**Calculated maximum shift of a host atom and outward shift of the neighbours of point defects in crystals that contain silicon**

Calculated with PBEsol in VASP 6.6.1, the maximum shift of a host atom and outward shift of the neighbours of 12 point defects in crystals that contain silicon are collected in the table below.

<table>
<tr><th>crystal</th><th>crystal structure</th><th>defect</th><th>max. shift of a host atom (Å)</th><th>mean outward shift of neighbours (Å)</th></tr>
<tr><td>Mg2Si</td><td>antifluorite</td><td>Mg vacancy, cell of 23 atoms</td><td>0.1</td><td>0.0</td></tr>
<tr><td>TiCoNiSi6</td><td>P3m1</td><td>Co-on-Ni antisite, cell of 36 atoms</td><td>0.0</td><td>0.0</td></tr>
<tr><td>TiNiSi4</td><td>R-3m</td><td>Si vacancy (7-fold site), cell of 23 atoms</td><td>0.1</td><td>0.0</td></tr>
<tr><td>Si4GeC</td><td>P3m1</td><td>Si vacancy (site 2 of 4), cell of 23 atoms</td><td>0.3</td><td>0.2</td></tr>
<tr><td>Si7Sn</td><td>Cm</td><td>Sn vacancy, cell of 31 atoms</td><td>0.6</td><td>−0.4</td></tr>
<tr><td>SiO2</td><td>C222_1</td><td>O vacancy (site 2 of 3), cell of 35 atoms</td><td>1.0</td><td>−0.5</td></tr>
<tr><td>MgSiP2</td><td>I-42d</td><td>Si vacancy, cell of 31 atoms</td><td>1.4</td><td>−0.5</td></tr>
<tr><td>Si5Ge</td><td>Cm</td><td>Si vacancy (site 4 of 10), cell of 35 atoms</td><td>0.5</td><td>−0.3</td></tr>
<tr><td>Si3Bi4O12</td><td>I-43d</td><td>Si-on-Bi antisite, cell of 38 atoms</td><td>0.2</td><td>−0.1</td></tr>
<tr><td>YTaSi2O8</td><td>I-4m2</td><td>Si vacancy (site 2 of 2), cell of 35 atoms</td><td>0.5</td><td>−0.3</td></tr>
<tr><td>Si5SnC6</td><td>P3m1</td><td>Si-on-Sn antisite, cell of 48 atoms</td><td>0.2</td><td>−0.2</td></tr>
<tr><td>ScCuSi</td><td>P-62m</td><td>Cu-on-Sc antisite, cell of 27 atoms</td><td>0.2</td><td>0.0</td></tr>
</table>

The largest maximum shift of a host atom in the table belongs to the Si vacancy in MgSiP2 (1.4 Å), the smallest to the Co-on-Ni antisite in TiCoNiSi6 (0.0 Å). In general, a larger maximum shift of a host atom goes with a smaller outward shift of the neighbours in this table. With a maximum shift of a host atom of 0.3 Å, the Si vacancy in Si4GeC exceeds the Mg vacancy in Mg2Si (0.1 Å) in this respect, yet the outward shift of the neighbours of the Si vacancy in Si4GeC, 0.2 Å, is larger than that of the Mg vacancy in Mg2Si, 0.0 Å.